**Calculated values of density and volume per atom, crystals of space group P4/mmm that contain silver**

The following 7 crystals of space group P4/mmm that contain silver were calculated with PBE in VASP. The table gives their density and volume per atom. The mean atomic mass is computed from the formula and is not an output of the calculations.

| crystal | density (g/cm³) | mean atomic mass (u) | volume per atom (Å³) |
|---|---|---|---|
| AgSb | 8.32 | 114.81 | 22.9 |
| MgScAg2 | 6.04 | 71.25 | 19.6 |
| Sr2TlAgO4 | 5.85 | 68.94 | 19.6 |
| Mg3ScAg4 | 6.00 | 68.67 | 19.0 |
| Sr2InAgO4 | 5.26 | 57.74 | 18.2 |
| Sr2GaAgO4 | 5.49 | 52.10 | 15.8 |
| LiAgF2 | 4.63 | 38.20 | 13.7 |

There is a positive tendency: where the mean atomic mass is higher, the volume per atom is usually larger. The largest and smallest values of volume per atom are found for AgSb (22.9 Å³) and LiAgF2 (13.7 Å³) respectively. The calculations say nothing about whether all of these crystals can be made, and some of them exist only on paper.